Calculated minimum direct gap, electron affinity and ionisation energy of sheets that contain bismuth

Below are calculated minimum direct gap, electron affinity and ionisation energy for 10 sheets that contain bismuth. The values come from HSE06 calculations run in VASP. Before these calculations, all structures were relaxed with PBEsol.

\begin{tabular}{lrrr}
\hline
crystal & minimum direct gap (eV) & electron affinity (eV) & ionisation energy (eV) \\
\hline
ZnBiSbTe4 & 1.204 & 4.2 & 5.0 \\
Bi4Sb2Se9 & 1.239 & 4.8 & 5.9 \\
ScBiTe2Se & 1.431 & 4.4 & 5.7 \\
BiAsTe2Se & 1.433 & 4.4 & 5.3 \\
BiAsTeSe2 & 1.443 & 4.8 & 5.9 \\
Bi2S3 & 2.042 & 5.1 & 6.8 \\
AgBiCl4 & 2.973 & 4.3 & 7.2 \\
BiSbCl6 & 3.764 & 4.0 & 7.7 \\
NaBiCl4 & 4.035 & 4.4 & 8.2 \\
BiCl3 & 4.385 & 4.0 & 8.4 \\
\hline
\end{tabular}

- Where the ionisation energy is higher, the minimum direct gap is usually larger too.
- Bi4Sb2Se9 and BiAsTe2Se do not follow this: Bi4Sb2Se9 has the higher ionisation energy (5.9 eV against 5.3 eV), but its minimum direct gap is smaller (1.239 eV against 1.433 eV).
- BiCl3 marks the upper end of the minimum direct gap range with 4.385 eV, and ZnBiSbTe4 the lower end with 1.204 eV.
- Crystals that contain chlorine, 4 in total, average 3.789 eV in minimum direct gap. The remaining crystals average 1.465 eV.